# The shear modulus and effective electron mass of crystals that contain oxygen

For 11 crystals that contain oxygen, the shear modulus and effective electron mass were calculated with PBEsol using Quantum ESPRESSO 7.5, and the results are collected in the following table.

| crystal | structure | shear modulus (GPa) | electron mass (mₑ) |
|---|---|---|---|
| Si3SnO8 | Immm | 148.7 | 0.3 |
| HfSiGe2O8 | Cmmm | 133.6 | 0.3 |
| YScO3 | P6_3/mmc | 72.8 | 0.9 |
| BaLaAlO4 | I4mm | 71.2 | 0.6 |
| CaMoO4 | I4_1/a | 36.5 | 2.7 |
| Mg2GeO4 | I-42d | 34.1 | 0.4 |
| MgHgO2 | R-3m | 29.4 | 0.4 |
| Li2HgGeO4 | C222_1 | 22.3 | 0.4 |
| Na6AgAuO2 | Fm-3m | 20.6 | 0.2 |
| Ba2CaB2O6 | R-3m | 19.8 | 0.5 |
| CsRbBr2O6 | R3m | 11.0 | 0.8 |

Of all the entries, Na6AgAuO2 shows the smallest effective electron mass and CaMoO4 the largest, with values of 0.2 mₑ and 2.7 mₑ respectively. For the crystals listed, the shear modulus and the effective electron mass appear to vary independently of each other.